# Crystals of space group P6/mmm that contain copper: lattice parameters a

We ran r2SCAN calculations in the unnamed plane-wave code on 10 crystals of space group P6/mmm that contain copper, and what you see in the table are the resulting lattice parameters a. The mean atomic mass column is just worked out from the formula of each crystal.

| crystal | mean atomic mass (u) | a (Å) |
|---|---|---|
| LiCu2 | 44.7 | 4.190 |
| LaCu5 | 76.1 | 5.145 |
| SrZn2Cu3 | 68.2 | 5.365 |
| GdCu5 | 79.2 | 5.022 |
| CuC6 | 19.4 | 4.309 |
| Cu2Mo | 74.3 | 4.211 |
| Cu3W4 | 132.3 | 4.778 |
| SrCu5 | 67.6 | 5.234 |
| YCu5 | 67.8 | 4.998 |
| SrZn3Cu2 | 68.5 | 5.423 |

If you try to match mean atomic mass against lattice parameter a, nothing systematic comes out here.